Data on crystals that contain sulfur: band gap and volume per atom

Calculations with PBE+D3(BJ) in CP2K provided the band gap and volume per atom for the 18 crystals that contain sulfur in the following table. The mean atomic mass is not a result of the calculations but follows directly from the formula.

| crystal | band gap (eV) | mean atomic mass (u) | volume per atom (Å³) |
|---|---|---|---|
| CdGeS2 (I4/mcm) | 0.000 | 62.3 | 24.831 |
| Bi2Sb2Te3S3 (R3m) | 0.394 | 114.0 | 28.453 |
| Zn2SeS (P-4m2) | 1.561 | 60.4 | 21.158 |
| ZnHgS2 (R3m) | 0.385 | 82.5 | 22.651 |
| Cu6TeSe3S2 (P3m1) | 0.000 | 67.5 | 19.235 |
| Zn4Te3S (P-43m) | 1.073 | 84.5 | 26.138 |
| Cd2HgSeS2 (P3m1) | 0.184 | 94.8 | 26.879 |
| In4Se3S (R3m) | 0.168 | 91.0 | 28.721 |
| SiS2 (Ibam) | 2.455 | 30.7 | 23.454 |
| NaBiS2 (P4/mmm) | 0.000 | 74.0 | 22.760 |
| ZnHgTeS (P3m1) | 0.000 | 106.4 | 26.914 |
| CdS (NiAs type) | 0.563 | 72.2 | 20.599 |
| Al4SbPS3 (P-6m2) | 0.000 | 39.6 | 20.438 |
| LuCuSeS (I4_1md) | 0.856 | 87.4 | 19.837 |
| BiSI (Pnma) | 1.607 | 122.6 | 30.174 |
| CdHgS2 (R3m) | 0.173 | 94.3 | 25.723 |
| Hg4Te2SeS (Pm) | 0.000 | 146.1 | 31.782 |
| HgS2 (Pa-3) | 0.000 | 88.2 | 22.227 |

Sorting the entries by band gap gives no recognizable pattern in the mean atomic mass.

For band gaps, PBE+D3(BJ) usually gives values smaller than those found in measurements. Whether every crystal listed here can actually be made is not something these calculations reveal, and some are known only on paper.